**Survey of maximum gap near the Fermi level and change in volume per atom across point defects in crystals that contain gallium**

Listed below are 12 point defects in crystals that contain gallium together with their maximum gap near the Fermi level and change in volume per atom, each obtained from an LDA calculation in CP2K 2026.2.

```
crystal     crystal structure                      defect  max. gap near the Fermi level (eV)  change in volume (%)
Ga4In4Se7S               P3m1                    8.33% Zn                               0.285                −1.349
GaAlP2                     Pm                      25% Zn                               1.199                −0.677
Ga4InP5                   R3m                    8.33% Zn                               1.115                −0.478
Al2GaAs2P               I-4m2                      10% Se                               1.377                 0.009
AlGa2In3N6               P3m1   O-doped, cell of 48 atoms                               0.208                 0.293
Ga7As2P5                  R3m  Ge-doped, cell of 42 atoms                               0.811                 0.499
GaP               zinc blende                     3.7% Bi                               1.252                 1.698
GaBAs2                    R3m  Sn-doped, cell of 28 atoms                               0.246                 1.723
Ga2AsP                  P-4m2                    12.5% Hg                               0.306                 2.382
GaAlN2                   P3m1                    12.5% Sn                               2.358                 2.953
Ga2In3P5                I-4m2                      10% Te                               0.559                 4.484
Zn2GaCuS4               I-42m                      25% Br                               0.421                10.348
```

Of the crystals listed, Zn2GaCuS4 with 25% Br has the largest change in volume per atom, at 10.348 %, and Ga4In4Se7S with 8.33% Zn the smallest change in volume per atom, at −1.349 %. There is no evident trend linking the maximum gap near the Fermi level to the change in volume per atom across these entries.